### Results for crystals that contain caesium: density, volume per atom and band gap

Calculations with PBE+D3(BJ) in GPAW 26.7.0 gave the density, volume per atom and band gap listed here for 9 crystals that contain caesium. The mean atomic mass followed directly from the chemical formula.

| crystal | structure | mean atomic mass (u) | density (g/cm³) | volume per atom (Å³) | band gap (eV) |
|---|---|---|---|---|---|
| CsZn2Al2 | I4/mmm | 64 | 4.355 | 24.2 | 0.00 |
| Cs2InAgBr2Cl4 | I4/mmm | 79 | 4.288 | 30.6 | 0.60 |
| CsClO4 | F-43m | 39 | 3.060 | 21.0 | 5.42 |
| Cs2InAgCl6 | Fm-3m | 70 | 4.015 | 29.0 | 0.96 |
| CsH | rock salt | 67 | 3.522 | 31.6 | 2.29 |
| Cs2InAuBr6 | Fm-3m | 106 | 5.220 | 33.6 | 0.00 |
| Cs2CaH2Cl2 | P4/mmm | 54 | 2.967 | 30.3 | 3.74 |
| CsAu | CsCl type | 165 | 7.129 | 38.4 | 0.90 |
| Cs2RbI3 | I4/mmm | 122 | 3.704 | 54.7 | 3.93 |

On the whole, the volume per atom rose with the mean atomic mass, though not in every case. One exception was CsZn2Al2: its mean atomic mass was higher than that of Cs2CaH2Cl2 (64 u against 54 u), yet its volume per atom was smaller (24.2 Å³ against 30.3 Å³). The volume per atom ranged from 21.0 Å³ for CsClO4 to 54.7 Å³ for Cs2RbI3. Taken as a group, the 4 crystals that contain chlorine averaged 27.7 Å³ in volume per atom, the remaining ones 36.5 Å³.